Computed density of states near the Fermi level and Fermi velocity of crystals that contain palladium

Listed here are 10 crystals that contain palladium together with their density of states near the Fermi level and Fermi velocity. The calculations used revPBE as implemented in FLEUR. The crystal structures were relaxed beforehand with PBEsol. The mean atomic mass follows directly from each formula and is not a result of the calculations.

| crystal | structure | DOS within 0.2 eV of the Fermi level (states/eV per atom) | mean Fermi velocity (×10⁵ m/s) | mean atomic mass (u) |
|---|---|---|---|---|
| Ti2ZnPd | P4/mmm | 1.04 | 2.7 | 66.9 |
| MnCoPdPt | Pmmm | 1.09 | 2.8 | 103.8 |
| CoPd | WC type | 0.99 | 3.5 | 82.7 |
| CoPd | R-3m | 1.07 | 3.6 | 82.7 |
| FeCoNiPd | Pmmm | 0.68 | 3.7 | 70.0 |
| CuPd | CsCl type | 0.65 | 3.9 | 85.0 |
| FePd | R-3m | 0.82 | 4.0 | 81.1 |
| NbPd3 | I4/mmm | 0.47 | 4.6 | 103.0 |
| Pd2Si | antifluorite | 0.58 | 5.6 | 80.3 |
| PdPtTe2 | P-3m1 | 0.51 | 5.7 | 139.2 |

PdPtTe2 and Ti2ZnPd mark the two ends of the range in Fermi velocity, with 5.7 ×10⁵ m/s and 2.7 ×10⁵ m/s. Crystals with a higher density of states near the Fermi level mostly have a lower Fermi velocity. Compare MnCoPdPt with Ti2ZnPd. MnCoPdPt has the higher density of states near the Fermi level, 1.09 states/eV per atom against 1.04 states/eV per atom, and still its Fermi velocity of 2.8 ×10⁵ m/s is higher than the 2.7 ×10⁵ m/s of Ti2ZnPd. Averaged over the 4 crystals that contain cobalt, the Fermi velocity is 3.4 ×10⁵ m/s. The remaining crystals average 4.4 ×10⁵ m/s.